Below are the change in volume per atom and maximum gap near the Fermi level of 9 point defects in crystals that contain selenium. The values come from PBEsol calculations done in GPAW, not from measurement.

```
crystal	crystal structure	defect	change in volume (%)	max. gap near the Fermi level (eV)
GaCuSe2	I-42d	25% As, +1.2% biaxial strain in the (001) plane	-0.10	0.23
Mn2SeS	R-3m	Br-doped, cell of 28 atoms	-0.26	0.48
Cd3SeS2	P3m1	8.33% Ga	-0.31	0.42
ZnSe	P6_3mc	Li-doped, cell of 36 atoms	-0.10	1.27
Mg3ZnCd2Se6	Cm	16.7% P	-1.34	1.10
Zn8SeS7	P3m1	14.3% Cl	3.85	0.62
CdSe	zinc blende	As-doped, cell of 32 atoms	-0.22	0.37
Rb2TeSe4	C2/m	25% Nb	3.49	0.28
Zn2TeSe	P-4m2	Cd-doped, cell of 32 atoms	1.33	0.88
```

No clear tendency links the maximum gap near the Fermi level to the change in volume per atom in this table. Averaged over the 3 crystals that contain cadmium, the change in volume per atom is -0.62 %. For the rest it is 1.37 %. Zn8SeS7 with 14.3% Cl has the largest change in volume per atom in the table, 3.85 %, and Mg3ZnCd2Se6 with 16.7% P the smallest, -1.34 %.